A look at Fermi velocity and degree of spin polarisation near the Fermi level in crystals of two elements

None of the values below were measured. The Fermi velocity and degree of spin polarisation near the Fermi level of these 12 crystals of two elements were calculated with LDA in CP2K. Structural relaxation was done beforehand, with PBE. Unlike the other columns, the mean atomic mass needs no calculation, since the formula alone fixes it.

| crystal | structure | mean atomic mass (u) | mean Fermi velocity (×10⁵ m/s) | degree of spin polarisation (%) |
|---|---|---|---|---|
| CrSe | zinc blende | 65.48 | 4.14 | 100.0 |
| FeCo | R-3m | 57.39 | 2.91 | 70.9 |
| MnAs | NiAs type | 64.93 | 3.81 | 15.9 |
| AlFe | CsCl type | 41.41 | 2.98 | 77.4 |
| Ni2H | R-3m | 39.46 | 2.18 | 56.8 |
| FeO | P4_2/mmc | 35.92 | 1.78 | 49.3 |
| CrH2 | fluorite | 18.00 | 3.17 | 25.6 |
| CrAs | NiAs type | 63.46 | 4.37 | 33.8 |
| Fe3Ge | Cu3Au type | 60.04 | 2.78 | 31.2 |
| FeO | NiAs type | 35.92 | 1.61 | 98.0 |
| CrSe | NiAs type | 65.48 | 3.40 | 41.7 |
| CrSe | wurtzite | 65.48 | 2.99 | 100.0 |

Whatever connection there may be between Fermi velocity and degree of spin polarisation near the Fermi level, it does not show up in these numbers. On average, the degree of spin polarisation near the Fermi level comes to 80.6 % for the 3 crystals that contain selenium, and to 51.0 % for the rest.